This table holds gap between filled and empty levels and maximum atomic spin moment for 11 carbon-doped crystals that contain nitrogen, all calculated in SIESTA at the PBE level. Before this step, each structure was relaxed with PBEsol.

| crystal | crystal structure | defect | gap between filled and empty levels (eV) | max. spin moment of an atom (μB) |
|---|---|---|---|---|
| NaNO2 | Imm2 | C-doped, cell of 32 atoms | 1.05 | 0.53 |
| Ge3N4 | P31c | C-doped, cell of 28 atoms | 1.00 | 0.64 |
| Si3N4 | P6_3/m | C-doped, cell of 42 atoms | 0.89 | 0.67 |
| MgZnSi2N4 | Pc | C-doped, cell of 32 atoms | 0.66 | 0.49 |
| TiSi2Ge3N8 | Pm | C-doped, cell of 42 atoms | 0.62 | 0.61 |
| MgGeN2 | Pna2_1 | C-doped, cell of 32 atoms | 0.58 | 0.65 |
| Si2GeN4 | Pm | C-doped, cell of 28 atoms | 0.48 | 0.70 |
| P3N5 | Imm2 | C-doped, cell of 32 atoms | 0.28 | 0.57 |
| Sn3N4 | P6_3/m | C-doped, cell of 28 atoms | 0.23 | 0.78 |
| AlN | zinc blende | C-doped, cell of 54 atoms | 0.00 | 0.42 |
| Y2GaN3 | P3m1 | C-doped, cell of 24 atoms | 0.00 | 0.47 |

Maximum atomic spin moment ranges from 0.42 μB for C-doped AlN to 0.78 μB for C-doped Sn3N4. The table gives no clear connection between gap between filled and empty levels and maximum atomic spin moment.